## Crystals of space group R-3m: densities of states near the Fermi level

For 12 crystals of space group R-3m, the table gives the densities of states near the Fermi level as calculated in FLEUR at the PBE level. These calculations start from structures relaxed with r2SCAN. The mean atomic mass was obtained from the formula and is not an output of the runs.

| crystal | DOS within 0.2 eV of the Fermi level (states/eV per atom) | mean atomic mass (u) |
|---|---|---|
| GaInSb2 | 0.60 | 107 |
| AgAsSe2 | 0.11 | 85 |
| Rh3Pb2Se2 | 0.47 | 126 |
| GeSn | 0.17 | 96 |
| HfTiSi2 | 0.25 | 71 |
| NaSn2As2 | 0.31 | 82 |
| GaInBi2 | 0.61 | 151 |
| In2TeN | 0.36 | 93 |
| HgPbTe2 | 0.35 | 166 |
| Mo3Sb2 | 0.75 | 106 |
| HfTiC2 | 0.15 | 63 |
| Mg3InAg4 | 0.25 | 77 |

There is a tendency for the density of states near the Fermi level to be higher when the mean atomic mass is higher. HgPbTe2 and Mo3Sb2 run counter to this tendency. The mean atomic mass of HgPbTe2 (166 u) exceeds that of Mo3Sb2 (106 u), whereas the density of states near the Fermi level of HgPbTe2 (0.35 states/eV per atom) is lower than that of Mo3Sb2 (0.75 states/eV per atom).